### Tabulated Young's modulus, density and Poisson's ratio of crystals of four elements

For 11 crystals of four elements, the Young's modulus, density and Poisson's ratio were calculated with PET-OMat-S in UPET 0.3.1. The values are collected in the following table.

\begin{tabular}{lrrr}
\hline
crystal & Young's modulus (GPa) & density (g/cm³) & Poisson's ratio \\
\hline
CaZnCr4S8 (F-43m) & 53.7 & 3.5 & 0.38 \\
GaInBP3 (Imm2) & 124.2 & 4.2 & 0.26 \\
Zn2Ge2SbP3 (C2) & 99.8 & 4.5 & 0.24 \\
BeCd5Te4Se2 (P3m1) & 39.9 & 5.4 & 0.33 \\
VGaGeC (P3m1) & 67.5 & 5.5 & 0.39 \\
K3VBi2O9 (P4/mmm) & 155.5 & 5.6 & 0.15 \\
Ti2MoSiC2 (P-6m2) & 311.4 & 5.6 & 0.25 \\
ScTi2BiO6 (R3) & 138.1 & 6.2 & 0.35 \\
TiAlCoCu (P4mm) & 152.3 & 6.2 & 0.32 \\
TaNb7C2N2 (Pm) & 234.3 & 8.7 & 0.32 \\
TaWSi3Ge (Amm2) & 332.3 & 9.9 & 0.20 \\
\hline
\end{tabular}

A crystal with a higher Young's modulus usually also has a higher density, with some exceptions. The trend does not hold for GaInBP3 and BeCd5Te4Se2. Although the Young's modulus of GaInBP3 is higher, at 124.2 GPa compared with 39.9 GPa, its density is lower: 4.2 g/cm³ against 5.4 g/cm³. Of all entries, TaWSi3Ge shows the highest Young's modulus and BeCd5Te4Se2 the lowest, with values of 332.3 GPa and 39.9 GPa. Calculations of this kind do not show whether all of these crystals can be made, and some of them exist only on paper.